Computed degree of spin polarisation near the Fermi level and volume per atom of crystals of two elements

I ran r2SCAN+rVV10 calculations in the unnamed plane-wave code for 9 crystals of two elements, and the table gives their degree of spin polarisation near the Fermi level and volume per atom. The mean atomic mass in the table is not a result of the calculations. It follows from the formula of each crystal.

\begin{tabular}{lrrr}
\hline
crystal & degree of spin polarisation (\%) & mean atomic mass (u) & volume per atom (Å³) \\
\hline
GdAg (CsCl type) & 26.33 & 132.6 & 23.851 \\
VTe2 (CdI2 type) & 73.39 & 102.0 & 25.874 \\
TaCo5 (C2/m) & 52.01 & 79.3 & 11.626 \\
TmMg3 (Cu3Au type) & 73.39 & 60.5 & 25.560 \\
Co7Ni2 (P-31m) & 70.90 & 58.9 & 10.568 \\
TiCo (CsCl type) & 67.57 & 53.4 & 13.216 \\
LiNi8 (I4/mmm) & 75.64 & 52.9 & 10.434 \\
MnAl (P4/mmm) & 45.47 & 41.0 & 13.276 \\
VS2 (P6\_3/mmc) & 56.96 & 38.4 & 17.716 \\
\hline
\end{tabular}

The degree of spin polarisation near the Fermi level does not follow the volume per atom in any clear way here. Although TiCo and MnAl match closely in volume per atom (13.216 Å³ against 13.276 Å³), their degree of spin polarisation near the Fermi level is clearly different (67.57 % against 45.47 %).